**Log entry, crystals of two elements: Fermi velocity and density of states near the Fermi level**

For this entry we calculated the Fermi velocity and density of states near the Fermi level of 19 crystals of two elements, using LDA as implemented in PySCF. Before these calculations, all structures had been relaxed with PBEsol. No calculation is needed for the mean atomic mass: it follows from the chemical formula.

| crystal | structure | mean atomic mass (u) | mean Fermi velocity (×10⁵ m/s) | DOS within 0.2 eV of the Fermi level (states/eV per atom) |
|---|---|---|---|---|
| HoSb | rock salt | 143 | 0.29 | 7.067 |
| CoRh | WC type | 81 | 3.51 | 1.143 |
| CuIr | WC type | 128 | 3.20 | 1.114 |
| FeCo3 | Cu3Au type | 58 | 3.21 | 1.019 |
| FeCu | P4/mmm | 60 | 3.59 | 0.959 |
| AlCo | R-3m | 43 | 3.34 | 0.905 |
| CrSe | NiAs type | 65 | 3.44 | 0.721 |
| AuS | wurtzite | 115 | 4.71 | 0.689 |
| NbN | zinc blende | 53 | 3.96 | 0.657 |
| TaN | zinc blende | 97 | 3.99 | 0.601 |
| ZnNi | CsCl type | 62 | 4.62 | 0.573 |
| Si2Sn | antifluorite | 58 | 11.18 | 0.567 |
| Si2Sn | P6/mmm | 58 | 11.24 | 0.540 |
| SiGe | NiAs type | 50 | 11.40 | 0.356 |
| AlSb | Cmcm | 74 | 8.44 | 0.336 |
| HfN | rock salt | 96 | 11.49 | 0.289 |
| GaN | WC type | 42 | 5.02 | 0.288 |
| LiAg3 | I4/mmm | 83 | 10.88 | 0.285 |
| AlCu | NiAs type | 45 | 7.84 | 0.258 |

No crystal in the table has a Fermi velocity above that of HfN (11.49 ×10⁵ m/s) or below that of HoSb (0.29 ×10⁵ m/s). On the whole, the Fermi velocity goes down as the density of states near the Fermi level goes up. Expect some exceptions. An exception to watch for is SiGe. Its density of states near the Fermi level of 0.356 states/eV per atom is above the 0.258 states/eV per atom of AlCu, and still its Fermi velocity (11.40 ×10⁵ m/s) is higher than that of AlCu (7.84 ×10⁵ m/s). Si2Sn (antifluorite) and GaN are another exception: Si2Sn (antifluorite) has the higher density of states near the Fermi level (0.567 states/eV per atom against 0.288 states/eV per atom), yet its Fermi velocity is higher (11.18 ×10⁵ m/s against 5.02 ×10⁵ m/s). Split the table in two: the 3 crystals that contain silicon average 11.27 ×10⁵ m/s in Fermi velocity, and the rest average 5.10 ×10⁵ m/s. ZnNi and Si2Sn (antifluorite) have nearly the same density of states near the Fermi level, 0.573 states/eV per atom and 0.567 states/eV per atom, but clearly different values of the Fermi velocity, 4.62 ×10⁵ m/s and 11.18 ×10⁵ m/s.